This table collects 9 crystals of two elements. Their volume per atom and transverse speed of sound were calculated with VASP at the r2SCAN level.

```
crystal	volume per atom (Å³)	transverse speed of sound (km/s)
Sr3As2 (Immm)	40.450	1.9
CdPd (P4/mmm)	17.053	2.0
Si7C (Amm2)	17.421	5.5
Ag2Te (I4/mmm)	24.960	0.5
TiS (I4_1md)	14.842	4.9
HfSi (Cmcm)	16.832	3.1
YPt2 (cubic Laves)	18.658	2.4
ThIr (Cmcm)	23.487	1.2
Si7C (P-43m)	17.265	5.7
```

On the whole, transverse speed of sound and volume per atom move in opposite directions here: a higher transverse speed of sound usually comes with a smaller volume per atom. One exception is Si7C (Amm2). Its transverse speed of sound is higher than that of CdPd (5.5 km/s against 2.0 km/s), yet its volume per atom is larger (17.421 Å³ against 17.053 Å³).